## The effective electron mass and band gap of crystals of four elements

Calculations with RPBE in Quantum ESPRESSO give the effective electron mass and band gap of the 10 crystals of four elements listed below. The crystal structures had been relaxed with PBE before these calculations. No calculation enters the mean atomic mass, which is fixed by the formula of each crystal.

```
crystal,electron mass (mₑ),band gap (eV),mean atomic mass (u)
Sc2HfPbO6 (Pmn2_1),2.9,3.246,57.16
MgCdW2O8 (P2),2.3,3.220,52.70
TiTaAlO6 (P4_2nm),1.5,2.052,39.09
Hf2TeSO10 (Pmc2_1),1.1,1.689,48.33
Ga3InB4O12 (R32),0.5,2.486,27.96
ScAlGa2O6 (Cm),0.4,3.239,30.74
ScAl2InN4 (Pm),0.3,2.219,33.72
AlGaIn2O6 (Cm),0.2,1.444,42.23
Zn3CdSeS3 (Amm2),0.1,1.168,60.46
ZnCd3SeS3 (Amm2),0.1,1.169,72.22
```

For MgCdW2O8 and ScAlGa2O6, the band gaps almost match at 3.220 eV and 3.239 eV, yet the effective electron masses are clearly apart, 2.3 mₑ against 0.4 mₑ. There is a tendency for the effective electron mass to be larger in crystals whose band gap is larger.

The tendency does not hold for ScAlGa2O6 and TiTaAlO6. The band gap of ScAlGa2O6 is larger (3.239 eV against 2.052 eV), but its effective electron mass is smaller (0.4 mₑ against 1.5 mₑ). Averaged over the 7 crystals that contain oxygen, the effective electron mass is 1.3 mₑ. For the remaining crystals it is 0.2 mₑ.